### Crystals that contain zinc compared by minimum direct gaps

Below are 9 crystals that contain zinc. The minimum direct gaps shown for them are LDA results from VASP. The geometries were fixed in advance. They had been relaxed with HSE06. One column is different. The mean atomic mass comes from the formula, not from the calculations.

| crystal | structure | minimum direct gap (eV) | mean atomic mass (u) |
|---|---|---|---|
| ZnGeO3 | Pnma | 2.129 | 37.2 |
| Mg2ZnSe2S | Cmc2_1 | 2.206 | 50.7 |
| Sr2ZnCu2S2O2 | I4/mmm | 0.883 | 51.5 |
| CdZnS2 | I-42d | 1.231 | 60.5 |
| ZnSiAs2 | I-42d | 0.983 | 60.8 |
| LaZnPO | P4/nmm | 0.509 | 62.8 |
| Zn2HgS3 | P1 | 0.883 | 71.3 |
| Zn4BeTe2Se3 | Imm2 | 0.993 | 76.3 |
| Zn2HgSe3 | P1 | 0.455 | 94.7 |

Put the minimum direct gap next to the mean atomic mass. Where the minimum direct gap is larger, the mean atomic mass is mostly lower. Not every pair follows this. For Zn4BeTe2Se3, the minimum direct gap is 0.993 eV, above the 0.883 eV of Sr2ZnCu2S2O2. But the mean atomic mass of Zn4BeTe2Se3 is 76.3 u, which is higher than the 51.5 u of Sr2ZnCu2S2O2. In the table, Mg2ZnSe2S has the largest minimum direct gap. That value is 2.206 eV. At the other end sits Zn2HgSe3, with 0.455 eV.